Surface energy and mean nearest-neighbour distance of films that contain chromium

The table below lists the surface energy and mean nearest-neighbour distance of 13 films that contain chromium. All values were calculated with CHGNet 0.3.0 in the chgnet package.

```
crystal         crystal structure    film  surface energy (J/m²)  mean nearest-neighbour distance (Å)
CrF2(001)                  P2_1/c   4.7 Å                  0.495                                 2.00
NaCrSeS(11-20)                R3m   3.7 Å                  0.239                                 2.46
CrTe(10-10)             NiAs type  14.3 Å                  0.152                                 2.80
CrSb2(101)                 I4/mcm   4.3 Å                  0.360                                 2.89
VCrP2(010)                   Imm2   6.3 Å                  1.579                                 2.33
CrSb(11-20)             NiAs type   8.0 Å                  0.678                                 2.71
CrSe(10-10)             NiAs type  13.1 Å                  0.274                                 2.63
NbCrP(001)                   Pnma   3.7 Å                  1.617                                 2.43
CrSi2(0001)                P6_222   4.2 Å                  0.620                                 2.40
NbCrN(100)                 P4/nmm   4.5 Å                  1.730                                 2.03
CrAg2O2(10-10)              P-3m1   5.0 Å                  0.722                                 2.06
CrB2(11-20)                P6/mmm   5.9 Å                  1.335                                 1.85
CrB(001)                     Cmcm  15.9 Å                  2.232                                 1.96
```

The largest mean nearest-neighbour distance in the table is found for CrSb2(101) (2.89 Å), and the smallest mean nearest-neighbour distance for CrB2(11-20) (1.85 Å). A higher surface energy mostly goes with a smaller mean nearest-neighbour distance in this table, but not in every case. Not all crystals follow the trend, as NbCrP(001) and CrF2(001) show. The surface energy is higher for NbCrP(001) (1.617 J/m² versus 0.495 J/m²), but the mean nearest-neighbour distance of NbCrP(001), 2.43 Å, is larger than that of CrF2(001), 2.00 Å.